### Distance to the site's neighbours and change in volume per atom, computed for point defects in crystals that contain tellurium

This table covers 9 point defects in crystals that contain tellurium. Their distance to the site's neighbours and change in volume per atom were calculated with LDA using VASP 6.6.1.

| crystal | crystal structure | defect | mean distance to neighbours (Å) | change in volume (%) |
|---|---|---|---|---|
| Mo2TeSe2S | P3m1 | 12.5% As | 2.50 | -1.10 |
| TaWTe4 | P-6m2 | 25% Br, −3% biaxial strain in the (0001) plane | 2.66 | -2.62 |
| Zn3CdHg2Te6 | P3m1 | Ga-doped, cell of 36 atoms | 2.73 | 1.01 |
| Cd3TeS2 | P3m1 | As-doped, −3% biaxial strain in the (0001) plane, cell of 24 atoms | 2.54 | -0.74 |
| Cd5Te4S | R3m | 25% Sb | 2.76 | -1.15 |
| Cs2TeCl6 | Fm-3m | Mo-doped, cell of 36 atoms | 2.36 | -1.45 |
| Hg8Te2Se3S3 | P3m1 | Br-doped, cell of 48 atoms | 2.94 | 1.01 |
| Pb2Bi2Te5 | P-3m1 | 25% Ga | 2.78 | -3.29 |
| PbTe | rock salt | 25% Sb | 3.18 | -2.13 |

Across these crystals, distances to the site's neighbours and changes in volume per atom vary without evident connection. Similar distance to the site's neighbours does not imply similar change in volume per atom: Ga-doped Zn3CdHg2Te6 (2.73 Å, 1.01 %) and Cd5Te4S with 25% Sb (2.76 Å, -1.15 %) show this. The distance to the site's neighbours ranges from 2.36 Å for Mo-doped Cs2TeCl6 to 3.18 Å for PbTe with 25% Sb.